### Data brief: bulk modulus and formation energy of crystals of three elements

Using SevenNet-0+D3(BJ) in SevenNet, the bulk modulus and formation energy were calculated for 17 crystals of three elements, and the results are tabulated below. The mean atomic mass is not a calculated result but follows from the formula.

```
crystal,structure,bulk modulus (GPa),formation energy (eV/atom),mean atomic mass (u)
HfSnCl8,P2,12.94,-1.575,58.08
MgSn5O6,P4mm,24.82,-1.535,59.49
GaIn3Se4,Cm,32.16,-0.510,91.26
Hf2SnS6,C2/m,41.23,-1.313,74.23
AlIn6Sb7,R3,43.41,-0.043,112.02
ZnCdTe2,Cm,43.75,-0.376,108.25
Ga4BiSb3,P-4m2,46.70,-0.043,106.64
HfPtSe4,P2/m,52.17,-0.814,114.91
MgZnSe2,Pmn2_1,54.70,-0.946,61.91
GaCuS2,Ama2,73.08,-0.608,49.35
Zr3HfS8,I-42m,85.34,-1.548,59.05
In2CdO4,spinel,134.73,-1.547,58.01
Y3NbO7,Cmcm,140.06,-3.367,42.87
YNbO4,P2/c,144.93,-3.173,40.97
Zr3PbO8,Cmmm,177.64,-2.749,50.74
AlGa4N5,R3m,192.81,-0.798,37.59
Sc6GaN7,Immm,214.32,-1.862,31.25
```

Sc6GaN7 has the highest bulk modulus (214.32 GPa), while HfSnCl8 has the lowest bulk modulus (12.94 GPa). Where the mean atomic mass is higher, the bulk modulus is mostly lower. Compare HfPtSe4 with HfSnCl8: the mean atomic mass is 114.91 u against 58.08 u, so higher for HfPtSe4, while the bulk modulus of HfPtSe4 is higher, 52.17 GPa against 12.94 GPa. Splitting the table, the 3 crystals that contain tin give a mean bulk modulus of 26.33 GPa, and the rest give 102.56 GPa. HfSnCl8 (58.08 u) and In2CdO4 (58.01 u) differ little in mean atomic mass. Their bulk modulus, however, is 12.94 GPa and 134.73 GPa respectively.